Calculations with LDA in VASP provided the band gap, density of states near the Fermi level, surface energy and work function of 16 films with (11-20) faces, which are summarized in the table below.

```json
[
  {"crystal": "AuSn(11-20)", "crystal structure": "NiAs type", "film": "4.3 Å", "band gap (eV)": 0.000, "DOS within 0.2 eV of the Fermi level (states/eV per atom)": 0.43, "surface energy (J/m²)": 0.8, "work function (eV)": 4.298},
  {"crystal": "VTl2CS(11-20)", "crystal structure": "P-6m2", "film": "5.1 Å", "band gap (eV)": 0.000, "DOS within 0.2 eV of the Fermi level (states/eV per atom)": 0.75, "surface energy (J/m²)": 0.8, "work function (eV)": 3.990},
  {"crystal": "PdSb(11-20)", "crystal structure": "NiAs type", "film": "4.1 Å", "band gap (eV)": 0.000, "DOS within 0.2 eV of the Fermi level (states/eV per atom)": 0.57, "surface energy (J/m²)": 0.8, "work function (eV)": 4.379},
  {"crystal": "Si3Ge2C(11-20)", "crystal structure": "P3m1", "film": "5.4 Å", "band gap (eV)": 0.000, "DOS within 0.2 eV of the Fermi level (states/eV per atom)": 0.41, "surface energy (J/m²)": 0.9, "work function (eV)": 5.039},
  {"crystal": "SrCuAgSi(11-20)", "crystal structure": "R3m", "film": "6.3 Å", "band gap (eV)": 0.000, "DOS within 0.2 eV of the Fermi level (states/eV per atom)": 0.47, "surface energy (J/m²)": 1.0, "work function (eV)": 2.795},
  {"crystal": "LuCoTeSe(11-20)", "crystal structure": "P3m1", "film": "5.6 Å", "band gap (eV)": 0.000, "DOS within 0.2 eV of the Fermi level (states/eV per atom)": 0.90, "surface energy (J/m²)": 1.1, "work function (eV)": 4.054},
  {"crystal": "WMoN2(11-20)", "crystal structure": "P3m1", "film": "8.7 Å", "band gap (eV)": 0.000, "DOS within 0.2 eV of the Fermi level (states/eV per atom)": 0.55, "surface energy (J/m²)": 1.7, "work function (eV)": 4.487},
  {"crystal": "Co2NiGe2(11-20)", "crystal structure": "P3m1", "film": "7.7 Å", "band gap (eV)": 0.000, "DOS within 0.2 eV of the Fermi level (states/eV per atom)": 1.06, "surface energy (J/m²)": 1.9, "work function (eV)": 5.065},
  {"crystal": "VBC(11-20)", "crystal structure": "P-6m2", "film": "5.5 Å", "band gap (eV)": 0.000, "DOS within 0.2 eV of the Fermi level (states/eV per atom)": 0.57, "surface energy (J/m²)": 2.1, "work function (eV)": 5.301},
  {"crystal": "Zr2AlC(11-20)", "crystal structure": "P6_3/mmc", "film": "4.9 Å", "band gap (eV)": 0.000, "DOS within 0.2 eV of the Fermi level (states/eV per atom)": 0.80, "surface energy (J/m²)": 2.3, "work function (eV)": 3.742},
  {"crystal": "MgB2(11-20)", "crystal structure": "P6/mmm", "film": "9.1 Å", "band gap (eV)": 0.000, "DOS within 0.2 eV of the Fermi level (states/eV per atom)": 0.27, "surface energy (J/m²)": 2.7, "work function (eV)": 4.664},
  {"crystal": "MoP(11-20)", "crystal structure": "WC type", "film": "6.4 Å", "band gap (eV)": 0.000, "DOS within 0.2 eV of the Fermi level (states/eV per atom)": 0.73, "surface energy (J/m²)": 2.8, "work function (eV)": 4.822},
  {"crystal": "TiVCN(11-20)", "crystal structure": "R3m", "film": "7.3 Å", "band gap (eV)": 0.000, "DOS within 0.2 eV of the Fermi level (states/eV per atom)": 0.55, "surface energy (J/m²)": 3.4, "work function (eV)": 4.037},
  {"crystal": "NbN(11-20)", "crystal structure": "WC type", "film": "8.8 Å", "band gap (eV)": 0.000, "DOS within 0.2 eV of the Fermi level (states/eV per atom)": 0.54, "surface energy (J/m²)": 3.4, "work function (eV)": 4.332},
  {"crystal": "MgTiB4(11-20)", "crystal structure": "P6/mmm", "film": "4.5 Å", "band gap (eV)": 0.000, "DOS within 0.2 eV of the Fermi level (states/eV per atom)": 0.51, "surface energy (J/m²)": 3.7, "work function (eV)": 4.767},
  {"crystal": "TiTa3C3(11-20)", "crystal structure": "R3m", "film": "4.6 Å", "band gap (eV)": 0.000, "DOS within 0.2 eV of the Fermi level (states/eV per atom)": 0.70, "surface energy (J/m²)": 3.8, "work function (eV)": 4.187}
]
```

A similar work function does not imply a similar surface energy here. For PdSb(11-20) the work function is 4.379 eV and the surface energy 0.8 J/m², for NbN(11-20) the work function is 4.332 eV and the surface energy 3.4 J/m². For these crystals, knowing the work function says little about the surface energy. The 3 crystals that contain titanium have a mean surface energy of 3.6 J/m², the others one of 1.7 J/m².